Calculated mean nearest-neighbour distance and band gap of crystals that contain gallium

Using PBEsol+D3 in GPAW 26.7.0, we calculated the mean nearest-neighbour distance and band gap of 17 crystals that contain gallium, and the results are collected in the table below. The figure for mean atomic mass is no product of the calculations: the formula fixes it.

| crystal | mean atomic mass (u) | mean nearest-neighbour distance (Å) | band gap (eV) |
|---|---|---|---|
| Al2GaPN2 (P2_1) | 30.4 | 1.9895 | 2.63 |
| GaN (zinc blende) | 41.9 | 1.9662 | 1.65 |
| GaS (R-3m) | 50.9 | 2.3400 | 1.36 |
| GaP (wurtzite) | 50.3 | 2.3609 | 1.33 |
| Al2Ga4As3P3 (P1) | 54.2 | 2.3790 | 1.27 |
| GaAlAs2 (Pmn2_1) | 61.6 | 2.4472 | 1.23 |
| Ga4AsP3 (P-43m) | 55.8 | 2.3777 | 1.20 |
| GaInS2 (P-6m2) | 62.2 | 2.4243 | 1.03 |
| Ga2PBr (R3m) | 62.6 | 2.4780 | 1.01 |
| AgGaS2 (I-42d) | 60.4 | 2.3352 | 0.92 |
| Ga4As3P (Pm) | 66.8 | 2.4073 | 0.74 |
| GaIn2AsP2 (Imm2) | 72.7 | 2.4334 | 0.61 |
| GaInN2 (Pmn2_1) | 53.1 | 2.0040 | 0.43 |
| Ga4SbP3 (P-43m) | 61.7 | 2.4125 | 0.41 |
| Ga2TeSe (P-3m1) | 86.5 | 2.4898 | 0.34 |
| GaSb (zinc blende) | 95.7 | 2.6320 | 0.19 |
| GaP (rock salt) | 50.3 | 2.5425 | 0.00 |

On the whole, crystals with a larger mean nearest-neighbour distance also have a higher mean atomic mass, though the rule is not strict. The comparison of GaP (rock salt) with Ga4As3P goes against the trend. With 2.5425 Å to 2.4073 Å, GaP (rock salt) has the larger mean nearest-neighbour distance, but with 50.3 u to 66.8 u, its mean atomic mass is the lower of the two. GaSb has the largest mean nearest-neighbour distance in the table, 2.6320 Å, and GaN the smallest mean nearest-neighbour distance, 1.9662 Å. These results do not reveal whether each crystal can be produced in practice. A few of them exist only on paper.